We calculated the formation energy and volume per atom of 11 crystals that contain nickel with MACE-MPA-0, using MACE 0.3.16. The results are collected in the table. Mind that the mean atomic mass is not calculated here. It is fixed by the chemical formula.

```
crystal             formation energy (eV/atom)  mean atomic mass (u)  volume per atom (Å³)
NiIr (P3m1)                               0.07                   125                 12.99
Ni2RhTe4 (C2/m)                          -0.30                   104                 21.46
BaNiCuAs2 (I-4m2)                        -0.56                    82                 20.86
LaNi4Cu (P-6m2)                          -0.27                    73                 14.69
Co3NiCu4 (P4/mmm)                         0.15                    61                 11.45
CoNi3 (P6_3/mmc)                          0.01                    59                 10.93
FeNi2 (Cmmm)                             -0.07                    58                 11.29
AlNi6Cu (P4/mmm)                         -0.19                    55                 11.22
Ni2SiGe (P4/mmm)                         -0.21                    55                 12.76
Co2NiMo2Si4 (P3m1)                       -0.18                    53                 13.89
CoNiSi4 (C2/m)                           -0.45                    38                 13.14
```

Of the crystals in the table, Ni2RhTe4 has the largest volume per atom (21.46 Å³) and CoNi3 the smallest (10.93 Å³). In most cases, the crystals with a higher formation energy are those with a smaller volume per atom.

Compare NiIr with AlNi6Cu. The formation energy of NiIr is higher (0.07 eV/atom against -0.19 eV/atom), while its volume per atom is larger (12.99 Å³ against 11.22 Å³), contrary to the tendency. Another such case is LaNi4Cu compared with CoNiSi4. The formation energy of LaNi4Cu, -0.27 eV/atom, is higher than the -0.45 eV/atom found for CoNiSi4, yet the volume per atom of LaNi4Cu (14.69 Å³) is larger than that of CoNiSi4 (13.14 Å³).